For 11 crystals that contain germanium, the density, minimum direct gap, volume per atom and formation energy were obtained from r2SCAN calculations carried out in VASP 6.6.1, and the results are compiled below.

| crystal | density (g/cm³) | minimum direct gap (eV) | volume per atom (Å³) | formation energy (eV/atom) |
|---|---|---|---|---|
| BaGeH2O4 (I-42d) | 4.51 | 5.051 | 12.69 | -1.986 |
| CaGeSn2O6 (P4/mmm) | 5.70 | 2.869 | 12.99 | -1.731 |
| Hf2GeO6 (C222) | 4.48 | 5.085 | 21.67 | -2.945 |
| GeO2 (P4_12_12) | 3.94 | 4.135 | 14.69 | -1.770 |
| TiGeO4 (I-4) | 2.49 | 4.954 | 20.50 | -2.489 |
| ZnCu2GeSe2S2 (Pmn2_1) | 5.03 | 0.635 | 20.10 | -0.505 |
| TiSi2GeO8 (P3m1) | 2.16 | 5.093 | 19.51 | -2.700 |
| Si3Ge2 (Imm2) | 3.62 | 0.591 | 21.06 | 0.012 |
| SiGeO4 (P6_3mc) | 2.43 | 5.065 | 18.75 | -2.339 |
| KBaGeO3F (P-6m2) | 3.53 | 3.378 | 21.26 | -2.361 |
| Ge3N4 (I-43d) | 5.75 | 2.369 | 11.30 | -0.146 |

As a general tendency, crystals whose formation energy is higher have a smaller minimum direct gap. One counterexample is found in BaGeH2O4, whose formation energy is higher than that of KBaGeO3F (-1.986 eV/atom against -2.361 eV/atom) while its minimum direct gap is larger (5.051 eV against 3.378 eV). Averaged over the 8 crystals that contain oxygen, the minimum direct gap amounts to 4.454 eV. The average over the rest of the table is 1.198 eV. The minimum direct gaps range from 0.591 eV for Si3Ge2 to 5.093 eV for TiSi2GeO8.